# Results for crystals that contain cadmium: effective electron mass and formation energy

For 12 crystals that contain cadmium, the table shows effective electron mass and formation energy. These are results of WC calculations run in GPAW.

```
crystal             electron mass (mₑ)  formation energy (eV/atom)
Rb2CdHgF6 (Fm-3m)                  0.4                      -2.182
ZnCd2F6 (P-3m1)                    0.4                      -2.129
Cd2HgF6 (P-3m1)                    0.4                      -1.900
Al2CdS4 (spinel)                   0.3                      -1.025
MgZnCdS3 (P3m1)                    0.2                      -0.945
MgZnCdSe3 (P3m1)                   0.1                      -0.802
Zn3CdSe3S (R3m)                    0.1                      -0.662
BeCd2HgS4 (Pmm2)                   0.1                      -0.600
MgZnCdTe3 (P3m1)                   0.1                      -0.520
CdCu2SiSe4 (I-42m)                 0.1                      -0.364
BeCd2HgTe4 (Pmm2)                  0.1                      -0.288
BeCdSi2As4 (I-4)                   0.2                      -0.117
```

- The lowest formation energy is that of Rb2CdHgF6, -2.182 eV/atom. The highest is that of BeCdSi2As4, -0.117 eV/atom.
- As a rule, though with exceptions, a crystal with a higher formation energy here has a smaller effective electron mass.
- Not every pair follows the tendency. BeCdSi2As4 has a higher formation energy than MgZnCdSe3 (-0.117 eV/atom and -0.802 eV/atom), but its effective electron mass is larger (0.2 mₑ and 0.1 mₑ).
- MgZnCdS3 -0.945 eV/atom, MgZnCdSe3 -0.802 eV/atom, MgZnCdTe3 -0.520 eV/atom: with one element going down the group, the formation energy increases each time.

Calculations of this kind do not show whether all of these crystals can be made. Some exist only on paper.